## Calculated electron affinity, band gap and mean nearest-neighbour distance for a set of films with (010) faces that contain oxygen

For 10 films with (010) faces that contain oxygen, the electron affinity, band gap and mean nearest-neighbour distance given below were computed with the unnamed plane-wave code at the r2SCAN+rVV10 level.

| crystal | crystal structure | film | electron affinity (eV) | band gap (eV) | mean nearest-neighbour distance (Å) |
|---|---|---|---|---|---|
| Si2N2O(010) | Cmc2_1 | 11.0 Å | 3.132 | 3.665 | 1.6455 |
| TaVO5(010) | P2_1/m | 3.7 Å | 4.951 | 2.242 | 1.7511 |
| MgVO3(010) | Cmcm | 5.1 Å | 3.333 | 1.736 | 1.8137 |
| Nb2O5(010) | Pmmn | 19.3 Å | 4.481 | 1.605 | 1.8579 |
| SrW2O6(010) | C2/m | 4.4 Å | 3.613 | 2.969 | 1.8827 |
| TaGaO4(010) | P2/c | 11.2 Å | 4.192 | 3.707 | 1.8935 |
| Na2GaCoO4(010) | C2/m | 5.9 Å | 3.263 | 0.824 | 1.9680 |
| Mg2ZnO3(010) | Immm | 4.3 Å | 2.269 | 2.889 | 2.0976 |
| PbO2(010) | Pbcn | 8.9 Å | 7.064 | 0.598 | 2.1085 |
| Sr2FeO3(010) | Immm | 7.6 Å | 1.736 | 0.447 | 2.1197 |

Among the crystals considered, PbO2(010) has the largest electron affinity (7.064 eV), while Sr2FeO3(010) has the smallest (1.736 eV). Within this table, no clear relation between the electron affinity and the mean nearest-neighbour distance is apparent.